**Computed minimum optical phonon frequency and lattice parameter a for crystals of the WC type**

This table holds minimum optical phonon frequency and lattice parameter a for 10 crystals of the WC type, all calculated in GPAW at the LDA level.

| crystal | min. optical phonon at Γ (cm⁻¹) | a (Å) |
|---|---|---|
| NbC | 514.6 | 3.0019 |
| TaAs | 252.4 | 3.3519 |
| NiAg | 102.4 | 2.6525 |
| TiS | 357.0 | 3.1964 |
| NbP | 348.8 | 3.2744 |
| TaC | 516.9 | 3.0027 |
| ZrS | 325.7 | 3.3887 |
| LaY | 50.3 | 3.5559 |
| CuIr | 110.6 | 2.6326 |
| HfS | 321.1 | 3.3375 |

Of all entries, LaY shows the largest lattice parameter a (3.5559 Å) and CuIr the smallest (2.6326 Å). The table gives no clear connection between minimum optical phonon frequency and lattice parameter a. In the series TiS 3.1964 Å, ZrS 3.3887 Å, HfS 3.3375 Å, lattice parameter a goes up at some steps and down at others.